Here we look at 14 crystals that contain oxygen. Their shear modulus, bulk modulus and formation energy were calculated with PBEsol in the unnamed code and are given in the table.

| crystal | structure | shear modulus (GPa) | bulk modulus (GPa) | formation energy (eV/atom) |
|---|---|---|---|---|
| YIn2Cu3O6 | C2/m | 33.7 | 129.61 | −1.55 |
| Sr3V2O8 | R-3m | 36.3 | 89.83 | −2.93 |
| Ca3GeO | Imma | 36.9 | 62.47 | −1.63 |
| Cd4S3O | Pm-3m | 39.2 | 91.64 | −0.57 |
| Li2CdSiO4 | Pmn2_1 | 40.1 | 86.37 | −2.24 |
| AlInO3 | Cm | 51.1 | 174.06 | −2.21 |
| AlInCu2O4 | C2/m | 54.9 | 153.64 | −1.58 |
| MgCr2O4 | I4_1/amd | 60.2 | 180.13 | −2.24 |
| Lu3GaO6 | R-3 | 68.9 | 167.87 | −3.19 |
| TaAl2SbO8 | Cm | 77.9 | 181.26 | −2.51 |
| Ba2YNbO6 | P4/mmm | 78.0 | 138.67 | −3.06 |
| La3LuZr4O14 | R-3m | 88.3 | 170.98 | −3.54 |
| Sc3AlO6 | R3 | 92.2 | 193.52 | −3.44 |
| K3W4O12 | Im-3m | 135.4 | 228.18 | −2.25 |

On the whole, the shear modulus goes down as the formation energy goes up: where the formation energy is higher, the shear modulus tends to be lower. Not every pair fits. AlInCu2O4 has a formation energy of −1.58 eV/atom and Sr3V2O8 one of −2.93 eV/atom, so the formation energy of AlInCu2O4 is higher, but the shear modulus of AlInCu2O4 is higher: 54.9 GPa, compared with 36.3 GPa for Sr3V2O8.